The lattice parameter a and elastic constant C12 below were calculated for 10 crystals of space group I-4m2 that contain nickel with EAM, using LAMMPS 22 Jul 2025.

```
crystal,a (Å),C12 (GPa)
CoNiPt2,3.711,207
CoNiCuMo,3.546,203
Ni2PdPt,3.697,187
CoNi2Pd,3.646,143
FeCo2Ni,3.561,142
CoNi2Cu,3.549,141
Ni2AuPd,3.766,138
FeCoNi2,3.557,138
CoNiCu2,3.578,120
NiCu2Ag,3.759,110
```

In this table, lattice parameter a and elastic constant C12 show no clear relation. The lattice parameter a averages 3.593 Å among the 7 crystals that contain cobalt and 3.741 Å among the rest.